I used UPET with PET-OMat-S to calculate the formation energy and bulk modulus for 12 crystals that contain cadmium. The table gives the values I obtained.

| crystal | structure | formation energy (eV/atom) | bulk modulus (GPa) |
|---|---|---|---|
| CdSb2 | Pna2_1 | 0.0138 | 30 |
| Sr2Mg3CdBi2Sb2 | Cm | −0.5958 | 35 |
| Cd5Te4Se | R3m | −0.4849 | 36 |
| ZnCdHgTe3 | Cc | −0.3574 | 36 |
| Cd3PbSe2S2 | Pm | −0.5595 | 42 |
| Mg4Cd2P2ICl5 | I4/mmm | −1.1241 | 48 |
| LiY3Cd2Pd2 | R-3m | −0.3158 | 50 |
| MnCdTeSe | P3m1 | −0.2797 | 53 |
| Zn3Cd2TeS4 | Imm2 | −0.6509 | 56 |
| ZrCd2 | cubic Laves | −0.0287 | 87 |
| ZrInCdNi2 | Cmmm | −0.2220 | 104 |
| ZnCd5W2N8 | P1 | −0.0582 | 114 |

As far as this table shows, the bulk modulus does not follow the formation energy in any obvious way. I found the highest bulk modulus for ZnCd5W2N8, at 114 GPa, while the lowest belongs to CdSb2, at 30 GPa.